Let me start with what is in the table: 7 point defects in crystals that contain lithium and their distance to the site's neighbours, gap between filled and empty levels and substitution energy, each value from an unnamed-code calculation with r2SCAN+D3(BJ).

| crystal | crystal structure | defect | mean distance to neighbours (Å) | gap between filled and empty levels (eV) | substitution energy (eV) |
|---|---|---|---|---|---|
| LiF | rock salt | H-doped, cell of 54 atoms | 1.98 | 8.324 | 5.55 |
| Li2O | antifluorite | H-doped, cell of 48 atoms | 2.08 | 0.000 | 8.23 |
| LiNbO3 | R3c | Bi-doped, cell of 40 atoms | 2.09 | 2.537 | 7.35 |
| LiTaO3 | R3c | Ru-doped, cell of 40 atoms | 2.12 | 0.000 | 5.89 |
| NaLiNb2O6 | R3 | F-doped, cell of 40 atoms | 2.23 | 0.000 | 0.09 |
| LiAsSe2 | C2/m | P-doped, cell of 32 atoms | 2.33 | 0.358 | 0.23 |
| Li7TaO6 | R3 | Se-doped, cell of 56 atoms | 2.37 | 3.857 | 4.42 |

Sorting these crystals by gap between filled and empty levels tells us nothing clear about their substitution energy. Energies of the defects are for atoms exchanged with the pure elements, and the defects are neutral.